### Table of Poisson's ratio, elastic constant C12 and Debye temperature for crystals with the rock-salt structure

The table lists the Poisson's ratio, elastic constant C12 and Debye temperature of 6 crystals with the rock-salt structure. All values were calculated with r2SCAN+rVV10 in the unnamed plane-wave code.

| crystal | Poisson's ratio | C12 (GPa) | elastic Debye temperature (K) |
|---|---|---|---|
| ScN | 0.186 | 110.33 | 923.4 |
| TiC | 0.205 | 131.15 | 960.5 |
| SnTe | 0.221 | 1.65 | 231.3 |
| PbTe | 0.247 | 5.30 | 186.4 |
| HfN | 0.252 | 116.28 | 514.6 |
| PbS | 0.269 | 16.74 | 233.1 |

As a rule here, the Debye temperature is higher in crystals whose elastic constant C12 is higher. Compare PbTe with SnTe. With 5.30 GPa against 1.65 GPa, PbTe has the higher elastic constant C12. Its Debye temperature, however, is lower, at 186.4 K against 231.3 K. TiC has the highest elastic constant C12 in the table, 131.15 GPa. The lowest elastic constant C12 belongs to SnTe, at 1.65 GPa.